# Computed maximum shift of a host atom and outward shift of the neighbours for point defects in crystals that contain sulfur

The table lists the maximum shift of a host atom and outward shift of the neighbours of 16 point defects in crystals that contain sulfur, as calculated with PBEsol in GPAW.

| crystal | crystal structure | defect | max. shift of a host atom (Å) | mean outward shift of neighbours (Å) |
|---|---|---|---|---|
| Zn2GaCuS4 | I-42m | Ga-on-Cu antisite, cell of 32 atoms | 0.324 | 0.13 |
| LiTi2S4 | spinel | S-on-Li antisite, cell of 28 atoms | 0.262 | 0.07 |
| Zn3CdSe2S2 | Cmm2 | Zn vacancy (site 2 of 2), cell of 31 atoms | 0.237 | -0.10 |
| ZnS | P6_3mc | Zn-on-S antisite (site 1 of 3), cell of 36 atoms | 0.192 | 0.12 |
| Cd5HgS6 | Cm | Cd vacancy (site 3 of 5), cell of 23 atoms | 0.133 | -0.09 |
| Pb4TeSeS2 | C2/m | Se vacancy, cell of 31 atoms | 0.133 | -0.05 |
| Zn3Se2S | P3m1 | S-on-Se antisite (site 1 of 2), cell of 24 atoms | 0.107 | -0.08 |
| Ga2Cu2SeS3 | C2 | Cu-on-Ga antisite, cell of 32 atoms | 0.098 | -0.05 |
| InTlS2 | R-3m | Tl vacancy, cell of 27 atoms | 0.090 | 0.01 |
| B6SeC3S2 | – | B-on-C antisite, sheet, cell of 36 atoms | 0.090 | 0.04 |
| Cr2S3 | R-3 | Cr vacancy (site 2 of 3), cell of 29 atoms | 0.089 | -0.01 |
| MoS2 | – | Mo vacancy, sheet, cell of 35 atoms | 0.083 | 0.07 |
| PbS | rock salt | Pb vacancy, cell of 31 atoms | 0.075 | 0.05 |
| SnSeS | C2 | Se-on-S antisite (site 1 of 2), cell of 24 atoms | 0.023 | 0.01 |
| Zr2HfS6 | P-3m1 | Zr-on-Hf antisite, cell of 36 atoms | 0.016 | 0.01 |
| WMo2S6 | – | Mo-on-W antisite, sheet, cell of 36 atoms | 0.005 | 0.00 |

The largest outward shift of the neighbours in the table is found for the Ga-on-Cu antisite in Zn2GaCuS4 (0.13 Å), the smallest for the Zn vacancy in Zn3CdSe2S2 (-0.10 Å). Within this set, the maximum shift of a host atom and the outward shift of the neighbours vary without a clear connection. A mean outward shift of the neighbours of -0.04 Å is found for the 6 crystals that contain selenium. For the others, the mean is 0.04 Å.